The table below collects the volume per atom, density and density of states near the Fermi level for 18 crystals that contain cobalt, computed with PBEsol in VASP. Unlike the other columns, the mean atomic mass follows from the formula alone.

```
crystal       structure  volume per atom (Å³)  density (g/cm³)  mean atomic mass (u)  DOS within 0.2 eV of the Fermi level (states/eV per atom)
CoIr3              Pmmm                13.217           19.963                   159                                                       1.08
AlCoIrW            P4mm                13.046           14.700                   115                                                       0.42
V2Ga2CoRe3          R3m                13.325           13.379                   107                                                       0.63
Hf3Co3SiGe2         P-6                14.434           11.320                    98                                                       0.67
Fe2CoPd2           I4mm                12.585           10.120                    77                                                       0.80
Fe2Co3Pd3         P-4m2                12.356           10.210                    76                                                       0.74
FeCo2Se4           C2/m                15.310            7.586                    70                                                       0.67
Co2Cu3Ag             Pm                11.973            9.624                    69                                                       0.81
NbFeCo3Cu3        P-4m2                11.526            9.296                    65                                                       0.60
Co3Pd2MoSi3        Amm2                12.261            8.575                    63                                                       0.74
ZrTaCo4Si4         C2/m                12.761            8.071                    62                                                       0.49
CoPtSi4            R-3m                14.107            7.187                    61                                                       0.19
VCo3         Cu3Au type                10.385            9.104                    57                                                       0.87
Al5Co4Au             Cm                13.254            7.112                    57                                                       0.80
Co2NiPtB4            Pm                 8.423           10.224                    52                                                       0.52
Zr2CoNiSi4           Pm                14.611            5.859                    52                                                       0.35
Al3Co4           I4/mmm                11.771            6.382                    45                                                       1.05
Al2CoCu          Pmn2_1                12.226            5.991                    44                                                       0.47
```

On the whole, mean atomic mass and density go up together, in the sense that crystals whose mean atomic mass is higher mostly have a higher density. One exception is FeCo2Se4 against Co2NiPtB4: FeCo2Se4 has the higher mean atomic mass (70 u against 52 u), yet its density is lower, 7.586 g/cm³ against 10.224 g/cm³. Look at the volumes per atom, 15.310 Å³ for FeCo2Se4 and 8.423 Å³ for Co2NiPtB4. Density is mean atomic mass over that volume, so the extra room in FeCo2Se4 outweighs its heavier atoms and makes it the less dense crystal. If we look down the density column, CoIr3 has the highest density, 19.963 g/cm³, while Zr2CoNiSi4 has the lowest density, 5.859 g/cm³.